# Computed band gap, formation energy, mean nearest-neighbour distance and density of crystals that contain bromine

Here we have 8 crystals that contain bromine, and for each of them the band gap, formation energy, mean nearest-neighbour distance and density as calculated with r2SCAN. The calculations were run in GPAW 26.7.0.

```
crystal                     band gap (eV)  formation energy (eV/atom)  mean nearest-neighbour distance (Å)  density (g/cm³)
Zn2PBr (R-3m)                        0.00                       -0.39                                2.576              5.2
Li2PdBr4 (P4/mmm)                    0.84                       -1.15                                2.630              4.0
CsGeBr3 (R3m)                        1.48                       -1.37                                2.828              4.1
Cs4GePb3Br12 (Im-3m)                 1.64                       -1.53                                3.122              4.6
CsCdBr3 (cubic perovskite)           1.42                       -1.59                                3.001              4.7
SrLi4Se2Br2 (P4/mmm)                 3.13                       -1.69                                2.633              3.1
Ca6As3Br2Cl (P31m)                   2.20                       -1.83                                2.875              2.9
SrBr2 (fluorite)                     4.84                       -2.54                                3.208              4.0
```

The formation energy spans from -2.54 eV/atom for SrBr2 up to -0.39 eV/atom for Zn2PBr. If we compare the band gap with the formation energy, the one generally rises as the other falls, though not in every case. The tendency does not always hold. For CsGeBr3 the band gap is 1.48 eV, for CsCdBr3 it is 1.42 eV. The formation energy of CsGeBr3 is -1.37 eV/atom, which is higher than the -1.59 eV/atom of CsCdBr3.